# Elemental crystals: Fermi velocity and density of states near the Fermi level

The following table gives calculated values for the Fermi velocity and density of states near the Fermi level of 6 elemental crystals. All values come from LDA calculations performed in FLEUR. All calculations start from geometries that had been relaxed with r2SCAN.

\begin{tabular}{lrrr}
\hline
crystal & structure & mean Fermi velocity (×10⁵ m/s) & DOS within 0.2 eV of the Fermi level (states/eV per atom) \\
\hline
Sb & bcc & 13.978 & 0.63 \\
W & bcc & 7.962 & 0.48 \\
Pt & I4/mmm & 6.588 & 1.12 \\
Rh & R-3m & 4.021 & 1.53 \\
Rh & bcc & 3.085 & 2.27 \\
Sr & bcc & 2.583 & 1.32 \\
\hline
\end{tabular}

A higher Fermi velocity is usually accompanied by a lower density of states near the Fermi level in this table. Not every crystal fits. Sb has a higher Fermi velocity than W (13.978 ×10⁵ m/s against 7.962 ×10⁵ m/s), but a higher density of states near the Fermi level (0.63 states/eV per atom against 0.48 states/eV per atom). Of all the entries, Sb shows the highest Fermi velocity (13.978 ×10⁵ m/s) and Sr the lowest (2.583 ×10⁵ m/s).